## Calculated distance to the site's neighbours and change in volume per atom of point defects in crystals that contain gold

I run PBE calculations in Quantum ESPRESSO 7.5 for 13 point defects in crystals that contain gold, and the table shows the resulting distance to the site's neighbours and change in volume per atom.

| crystal | crystal structure | defect | mean distance to neighbours (Å) | change in volume (%) |
|---|---|---|---|---|
| CuAu7 | Fm-3m | 14.3% Ni | 2.85 | -5.5 |
| Hf2Au | I4/mmm | 25% Nb | 3.06 | -3.0 |
| AuPd | R-3m | 25% Pt, +1% biaxial strain in the (0001) plane | 2.84 | -1.3 |
| In2Au | antifluorite | Pt-doped, cell of 24 atoms | 2.81 | -1.1 |
| Li2AuGe | F-43m | Pd-doped, cell of 32 atoms | 2.64 | -0.9 |
| Nb3Au | Pm-3n | Cu-doped, cell of 32 atoms | 2.86 | -0.8 |
| Tl2Au | I4/mcm | 25% Pb | 3.57 | -0.7 |
| LiCuAu | Imma | 8.33% Al | 3.07 | -0.3 |
| In3Au4Sn | Pmm2 | 12.5% Ag | 2.97 | -0.2 |
| AuSn | NiAs type | Sb-doped, cell of 32 atoms | 2.93 | 0.4 |
| KAu5 | P6/mmm | Ba-doped, cell of 36 atoms | 3.58 | 0.5 |
| NaAu2 | cubic Laves | Pb-doped, cell of 24 atoms | 3.36 | 0.6 |
| InAu | P4/mmm | Hg-doped, cell of 32 atoms | 3.13 | 1.3 |

Crystals with a larger change in volume per atom mostly have a larger distance to the site's neighbours as well, though not without exception. Pd-doped Li2AuGe and CuAu7 with 14.3% Ni go against this: Pd-doped Li2AuGe has the larger change in volume per atom (-0.9 % against -5.5 %), yet its distance to the site's neighbours is smaller, 2.64 Å against 2.85 Å. Pd-doped Li2AuGe has the smallest distance to the site's neighbours, 2.64 Å, and Ba-doped KAu5 the largest, 3.58 Å.